Table of longitudinal speed of sound, transverse speed of sound and formation energy for crystals that contain aluminium

The table below holds longitudinal speed of sound, transverse speed of sound and formation energy for 16 crystals that contain aluminium. All values were calculated with PET-OMAD-S using UPET. The results do not establish that all these crystals can be prepared. Several may exist only on paper.

```
crystal      structure  longitudinal speed of sound (km/s)  transverse speed of sound (km/s)  formation energy (eV/atom)
TiNb2Al9          C2/m                                7.32                             4.551                      −0.415
YAlGa2N4          P2/m                                7.20                             4.008                      −0.748
Al2CuPt          P-6m2                                4.53                             2.274                      −0.432
AlB4Sb3As2        Imm2                                5.71                             3.342                       0.232
Al4AsP3             Pm                                6.66                             3.637                      −0.259
Al3As2P             Cc                                6.10                             3.377                      −0.475
AlIn4As3P2          C2                                4.46                             2.400                      −0.255
ScAl2BiN4         R-3m                                7.20                             4.115                      −0.853
AlGa2Ag3S6        P31m                                4.76                             2.257                      −0.516
Al3GaIn2N6          Cm                                7.30                             3.998                      −0.814
AlWN2             P3m1                                6.47                             3.223                      −0.769
AlIn4BBi4P2       C222                                3.35                             1.702                       0.171
TiNbAl2Ru4      P4/mmm                                6.40                             3.546                      −0.723
Li2AlAg          F-43m                                4.64                             2.555                      −0.243
Sc5AlN6             Cm                                8.52                             4.541                      −1.819
Sc2Al3In3N8       Cmm2                                6.88                             3.453                      −0.931
```

Crystals with a higher longitudinal speed of sound mostly have a higher transverse speed of sound as well. AlGa2Ag3S6 vs AlIn4As3P2: the longitudinal speed of sound of AlGa2Ag3S6 is higher (4.76 km/s vs 4.46 km/s), its transverse speed of sound lower (2.257 km/s vs 2.400 km/s). Contrary to the trend. Range of transverse speed of sound: from 1.702 km/s for AlIn4BBi4P2 to 4.551 km/s for TiNb2Al9.